Crystals of space group P-4m2 that contain oxygen: band gaps

We calculated the band gaps of 6 crystals of space group P-4m2 that contain oxygen with PW91 in FLEUR, and the results are listed below. For the geometry, we relied on structures that had already been relaxed with LDA. The mean atomic mass is included for reference and follows from the formula alone.

```
crystal    mean atomic mass (u)  band gap (eV)
MgZn2CdO4                  41.4           0.82
NbVO4                      34.6           0.00
ZnCdO2                     52.4           0.00
LuNbO4                     55.3           1.32
MgZnO2                     30.4           2.12
ScTaO4                     48.3           2.63
```

The band gap does not follow the mean atomic mass in any obvious way across this set of crystals.

Band gaps from PW91 are typically smaller than measured band gaps.